### Net spin moment per atom and density of states near the Fermi level across crystals that contain sulfur

The table lists net spin moment per atom and density of states near the Fermi level for 6 crystals that contain sulfur, calculated at the vdW-DF2 level with SIESTA 5.4.2. The calculations use structures previously relaxed with rev-vdW-DF2. The mean atomic mass is not a calculated result but follows from the formula.

```json
[
  {"crystal": "CrBiS2Br2", "structure": "Pmm2", "net moment per atom (μB)": 0.50, "mean atomic mass (u)": 80.82, "DOS within 0.2 eV of the Fermi level (states/eV per atom)": 0.2},
  {"crystal": "ReSnS4", "structure": "P3m1", "net moment per atom (μB)": 0.14, "mean atomic mass (u)": 72.19, "DOS within 0.2 eV of the Fermi level (states/eV per atom)": 0.4},
  {"crystal": "NbCrSe2S2", "structure": "P2/m", "net moment per atom (μB)": 0.43, "mean atomic mass (u)": 61.16, "DOS within 0.2 eV of the Fermi level (states/eV per atom)": 0.4},
  {"crystal": "Fe2SeSO", "structure": "P-6m2", "net moment per atom (μB)": 0.98, "mean atomic mass (u)": 47.74, "DOS within 0.2 eV of the Fermi level (states/eV per atom)": 1.3},
  {"crystal": "Mn2SeSO", "structure": "P-6m2", "net moment per atom (μB)": 1.24, "mean atomic mass (u)": 47.38, "DOS within 0.2 eV of the Fermi level (states/eV per atom)": 0.4},
  {"crystal": "NbFeS4", "structure": "P-6m2", "net moment per atom (μB)": 0.26, "mean atomic mass (u)": 46.17, "DOS within 0.2 eV of the Fermi level (states/eV per atom)": 0.7}
]
```

Density of states near the Fermi level and mean atomic mass tend to move in opposite directions across the table. Compared with Mn2SeSO, Fe2SeSO has a higher density of states near the Fermi level, 1.3 states/eV per atom against 0.4 states/eV per atom, but a higher mean atomic mass, 47.74 u against 47.38 u. Fe2SeSO has the highest density of states near the Fermi level (1.3 states/eV per atom), CrBiS2Br2 the lowest (0.2 states/eV per atom).